This memo covers 13 crystals that contain sulfur. For each one the table gives density, volume per atom and formation energy, as calculated with AM05 in SIESTA.

| crystal | structure | density (g/cm³) | volume per atom (Å³) | formation energy (eV/atom) |
|---|---|---|---|---|
| Rb4MoS4 | P-43m | 3.092 | 33.78 | -0.92 |
| LiHS | Ama2 | 1.372 | 16.14 | -0.78 |
| Zn2SeS | Ima2 | 4.809 | 20.87 | -0.70 |
| Zn2SeS | F-43m | 4.807 | 20.88 | -0.70 |
| Zn4SeS3 | P-43m | 4.411 | 20.55 | -0.69 |
| Ta2SbPS2 | Cm | 8.604 | 18.62 | -0.65 |
| Zn2CdHgS4 | Cm | 5.273 | 22.52 | -0.56 |
| Zn6Te3Se2S | P31m | 5.248 | 25.45 | -0.41 |
| In2CuAgSe2S2 | P-4 | 5.256 | 24.61 | -0.39 |
| HgS | wurtzite | 7.422 | 26.03 | -0.28 |
| Ge2SeS | R-3m | 5.089 | 20.91 | -0.26 |
| CuAg2TeS3Cl | Cm | 4.871 | 22.95 | -0.12 |
| W4CS | I-4m2 | 15.694 | 13.74 | 0.45 |

Of all the crystals listed, W4CS has the highest formation energy (0.45 eV/atom) and Rb4MoS4 the lowest (-0.92 eV/atom). Sorting by density mostly sorts by formation energy as well: crystals with a higher density generally show a higher formation energy. Compare Ta2SbPS2 with CuAg2TeS3Cl: Ta2SbPS2 has the higher density, 8.604 g/cm³ against 4.871 g/cm³, and still its formation energy is lower, -0.65 eV/atom against -0.12 eV/atom. Look at Zn2SeS (F-43m) and CuAg2TeS3Cl: with density at 4.807 g/cm³ and 4.871 g/cm³ they are close, yet the formation energy is -0.70 eV/atom for one and -0.12 eV/atom for the other.

Calculations like these do not tell us whether every one of these crystals can actually be made, and some exist only on paper.